We used VASP with PBEsol to calculate the density, formation energy, volume per atom and density of states near the Fermi level of 9 crystals of space group P6_3/mmc that contain scandium. The table shows the values.

```
crystal  density (g/cm³)  formation energy (eV/atom)  volume per atom (Å³)  DOS within 0.2 eV of the Fermi level (states/eV per atom)
ScCrC2             5.001                       -0.44                 10.04                                                      0.454
ScReC2            10.015                       -0.41                 10.58                                                      0.055
ScMoC2             6.302                       -0.45                 10.86                                                      0.622
ScWC2              9.632                       -0.45                 10.90                                                      0.667
ScTi2N             4.389                       -0.99                 14.63                                                      1.109
Sc2Ga              4.477                       -0.52                 19.74                                                      1.393
ScAuSn             9.931                       -0.66                 20.10                                                      0.833
Sc2Al              3.126                       -0.35                 20.70                                                      1.311
Mg2Sc              2.240                        0.03                 23.13                                                      1.104
```

The density tends to be lower in crystals whose density of states near the Fermi level is higher. Sc2Ga and Mg2Sc go against this tendency. The density of states near the Fermi level of Sc2Ga is higher (1.393 states/eV per atom against 1.104 states/eV per atom), yet its density is higher (4.477 g/cm³ against 2.240 g/cm³).